## Table of density, transverse speed of sound and Poisson's ratio for crystals that contain ruthenium

The table below lists the density, transverse speed of sound and Poisson's ratio of 17 crystals that contain ruthenium, which we calculate with PET-OMat-S in UPET.

```
crystal             density (g/cm³)  transverse speed of sound (km/s)  Poisson's ratio
Pd2RuBi3 (R-3c)              11.614                               1.7           0.3448
LiIn2Ru (Heusler)             8.068                               2.1           0.3200
Hf2NiRuSi2 (R-3m)             9.103                               2.2           0.3531
AlAgRhRu (F-43m)              9.522                               2.3           0.3705
Ru4SbP (P4mm)                 9.930                               2.4           0.3607
Ru3WGe4 (R3)                 10.750                               2.5           0.3259
Al3NiCuRu (Amm2)              6.505                               2.6           0.3757
Ni3Pd2PtRu2 (Pmm2)           12.223                               2.6           0.3223
ZrRu3 (Cu3Au type)           10.531                               2.8           0.3319
Nb3Al3Ru2 (Pmm2)              7.342                               3.0           0.3344
TaCoNiRu (Pmmm)              12.654                               3.0           0.2868
TaRu6W (P4/mmm)              13.823                               3.1           0.2887
AlGaRu2 (Heusler)             9.045                               3.2           0.2994
Co2IrRu (P4/mmm)             13.775                               3.2           0.2379
AlRhRuMo (P4mm)               9.583                               3.4           0.2896
K2RuMoO6 (P4/mmm)             5.034                               4.5           0.2389
Sc5RuN6 (P-3m1)               5.085                               4.7           0.2720
```

We find no clear link between transverse speed of sound and density in these data. TaRu6W shows the highest density in the table, at 13.823 g/cm³, while K2RuMoO6 has the lowest, at 5.034 g/cm³.